**The Debye temperature, mean nearest-neighbour distance and Young's modulus of crystals that contain aluminium**

None of the numbers below were measured. The Debye temperature, mean nearest-neighbour distance and Young's modulus of these 19 crystals that contain aluminium were calculated with r2SCAN in the unnamed code.

| crystal | structure | elastic Debye temperature (K) | mean nearest-neighbour distance (Å) | Young's modulus (GPa) |
|---|---|---|---|---|
| Sc3Al2N5 | Immm | 946.38 | 2.11 | 397.7 |
| TiNbAlC | P-6m2 | 657.48 | 2.32 | 297.7 |
| Al4GaIr5 | P4/mmm | 384.39 | 2.60 | 278.0 |
| Al5CuRuW | P4/mmm | 532.61 | 2.62 | 267.3 |
| TaAlCoRu | P4mm | 420.68 | 2.60 | 265.5 |
| ZrHf2AlN | Cmc2_1 | 422.02 | 2.37 | 254.7 |
| Al6Ni3PtRu2 | P4/mmm | 497.10 | 2.53 | 250.7 |
| ScAl3N4 | P-43m | 764.85 | 1.93 | 230.6 |
| Al5RhMo2 | P4/mmm | 468.35 | 2.70 | 188.2 |
| Ti3Ta3Al2 | R32 | 313.73 | 2.64 | 141.2 |
| TiAl | NiAs type | 491.23 | 2.84 | 138.0 |
| TiAlCu | P3m1 | 430.34 | 2.67 | 136.5 |
| HfZn3AlGa2 | C2/m | 344.42 | 2.75 | 133.5 |
| Al3GaP4 | Pm | 520.74 | 2.37 | 129.9 |
| Al5GaAs6 | P31m | 389.24 | 2.46 | 110.8 |
| AlCuAg | P3m1 | 309.59 | 2.61 | 103.5 |
| AlIn3P3N | P3m1 | 343.32 | 2.35 | 98.6 |
| Al3CuP2Te2 | P-4m2 | 345.93 | 2.46 | 93.1 |
| AlGa2Cd3Bi3Te3 | Cm | 181.38 | 2.74 | 50.1 |

A higher Debye temperature mostly comes with a higher Young's modulus. The trend does not hold for Al3GaP4 and Al4GaIr5. With 520.74 K against 384.39 K, Al3GaP4 is the one whose Debye temperature is higher, but its Young's modulus is lower (129.9 GPa against 278.0 GPa). Likewise, Al5GaAs6 has a higher Debye temperature than Ti3Ta3Al2 (389.24 K and 313.73 K respectively), yet its Young's modulus is lower: 110.8 GPa, compared with 141.2 GPa for Ti3Ta3Al2. With 384.39 K and 389.24 K, Al4GaIr5 and Al5GaAs6 are almost twins in Debye temperature. Their Young's modulus is another matter: 278.0 GPa for Al4GaIr5, 110.8 GPa for Al5GaAs6.